# Maximum gap near the Fermi level and defect formation energy of point defects in crystals that contain silicon, computed values

Listed here are 8 point defects in crystals that contain silicon together with their maximum gap near the Fermi level and defect formation energy, which were computed with PBE using GPAW 26.7.0.

| crystal | crystal structure | defect | max. gap near the Fermi level (eV) | defect formation energy (eV) |
|---|---|---|---|---|
| SiGe3O8 | Cmmm | O interstitial, cell of 25 atoms | 1.83 | 3.78 |
| SiGe5N8 | Pm | Ge vacancy (site 2 of 5), cell of 27 atoms | 1.44 | 8.72 |
| Si3Ge3N8 | R-3m | Ge vacancy (6-fold site), cell of 27 atoms | 1.36 | 6.95 |
| Si3Ge2 | R3m | Li interstitial, cell of 41 atoms | 0.50 | 0.30 |
| SiC | P3m1 | Si vacancy (site 5 of 5), cell of 39 atoms | 0.46 | 6.79 |
| Si5Ge | P3m1 | Si vacancy (site 4 of 10), cell of 47 atoms | 0.35 | 2.80 |
| Si5Sn3 | P-43m | Li interstitial, cell of 33 atoms | 0.33 | 0.12 |
| SiGe3 | R-3m | Si-on-Ge antisite (site 1 of 3), cell of 72 atoms | 0.29 | 0.04 |

At one end of the range stands the O interstitial in SiGe3O8, whose maximum gap near the Fermi level of 1.83 eV is the largest in the table, and at the other end the Si-on-Ge antisite in SiGe3, with 0.29 eV. The maximum gap near the Fermi level and the defect formation energy tend to rise together: where the maximum gap near the Fermi level is larger, the defect formation energy is mostly higher too. The tendency does not hold for every pair. The O interstitial in SiGe3O8 has the larger maximum gap near the Fermi level (1.83 eV against 1.36 eV for the Ge vacancy in Si3Ge3N8), yet its defect formation energy of 3.78 eV is lower than that of the Ge vacancy in Si3Ge3N8, at 6.95 eV.

Only neutral defects are treated, and the energies assume that atoms are exchanged with the pure elements.